Data set on crystals that contain gold, with formation energy and mean nearest-neighbour distance

Listed are 13 crystals that contain gold with their formation energy and mean nearest-neighbour distance, as calculated in the unnamed code with PBE.

```
crystal,formation energy (eV/atom),mean nearest-neighbour distance (Å)
Rb5AuSe3 (P-62m),-0.84,3.09
ZnAu2Sb2 (I4/mmm),0.17,2.93
Sr4Au3PtAs4 (P6_3/mmc),-0.96,2.82
In2AgAu6Pd (P3m1),-0.08,2.76
Cu3Au3Sn2 (R-3m),0.06,2.69
LuAl7Au3 (R-3c),-0.49,2.65
Cu2Au4Pd3Sb3 (P3m1),0.08,2.63
Ni3AuSn4 (C2/m),-0.22,2.59
TiZn2Ni2Au (P4mm),-0.29,2.57
K2NaLiAu4S4 (Imm2),-0.69,2.53
FeAuSeO (P4/nmm),-0.25,2.39
Au2GeP2 (Cmcm),-0.03,2.34
Li4AgAuF10 (Amm2),-1.97,1.89
```

The largest mean nearest-neighbour distance was found for Rb5AuSe3, at 3.09 Å. The smallest mean nearest-neighbour distance was that of Li4AgAuF10, at 1.89 Å. The formation energy and the mean nearest-neighbour distance did not follow each other in any clear way here.